The table lists lattice parameter a and minimum optical phonon frequency for 8 crystals of space group P3m1 that contain iridium. I calculated all values with PET-MAD-S 1.6 in UPET.

| crystal | a (Å) | min. optical phonon at Γ (cm⁻¹) |
|---|---|---|
| CuPtIrRu | 2.703 | 57.30 |
| CuAgIrRu | 2.716 | 57.61 |
| CuAgRhIr | 2.724 | 60.21 |
| AgIrRuMo | 2.733 | 53.64 |
| TiAgIrRu | 2.777 | 29.81 |
| AlCuAgIr | 2.796 | 62.00 |
| Al3CuIrMo3 | 4.249 | 91.51 |
| Al12CuAgIr2 | 4.301 | 43.25 |

The minimum optical phonon frequency is highest for Al3CuIrMo3, with 91.51 cm⁻¹, and lowest for TiAgIrRu, with 29.81 cm⁻¹. In this table the minimum optical phonon frequency does not follow the lattice parameter a in any clear way. The lattice parameter a hardly differs between Al3CuIrMo3 (4.249 Å) and Al12CuAgIr2 (4.301 Å). The minimum optical phonon frequency does: 91.51 cm⁻¹ against 43.25 cm⁻¹.